For each of 10 crystals of space group Fm-3m, the table gives the formation energy and shear modulus as calculated with PET-OMat-S in UPET.

```
crystal    formation energy (eV/atom)  shear modulus (GPa)
Ni7W                           0.0081                93.32
Rh7W                          -0.1045               139.69
NbMo3                         -0.0727                92.25
Ir7W                          -0.1355               203.32
CoPt7                         -0.0301                62.99
Co7W                           0.0657               104.20
Ti6AlTlN2                     -0.8773                42.92
AlFe6BiN2                      0.0156                59.29
NiAu7                          0.0456                14.70
AlPd7                         -0.3212                41.71
```

Judged from this table, formation energy and shear modulus are not related in any obvious manner. The highest shear modulus in the table belongs to Ir7W, at 203.32 GPa, and the lowest to NiAu7, at 14.70 GPa.